Calculations with r2SCAN in VASP yield the maximum atomic spin moment and maximum gap near the Fermi level of 9 point defects in crystals that contain bromine, which the table collects. The structures entering these calculations are those obtained earlier by relaxation with PBEsol.

```
crystal,crystal structure,defect,max. spin moment of an atom (μB),max. gap near the Fermi level (eV)
CsGeIBr2,Amm2,"I vacancy, cell of 29 atoms",0.20,0.28
Mg2VBr6,P-31m,"Mn-doped, cell of 27 atoms",4.49,2.08
Mg3Br4F2,I4/mmm,"S-doped, cell of 36 atoms",0.51,2.38
NaBr,rock salt,"Pb-doped, cell of 32 atoms",0.48,4.41
Ba2BrClF2,P4mm,"O-doped, cell of 24 atoms",0.75,2.72
Sr2BBrN2,R-3m,"Sr vacancy, cell of 23 atoms",0.35,2.38
Cs2Mg2I3Br3,P-6m2,"Ag-doped, cell of 30 atoms",0.19,3.89
CsKIBr,Pmm2,"Br vacancy, +1% biaxial strain in the (100) plane, cell of 31 atoms",0.01,3.95
CsBr,CsCl type,"Te-doped, cell of 32 atoms",0.44,3.96
```

No tendency connects the maximum gap near the Fermi level with the maximum atomic spin moment among these crystals. The maximum gap near the Fermi level ranges from 0.28 eV for the I vacancy in CsGeIBr2 to 4.41 eV for Pb-doped NaBr.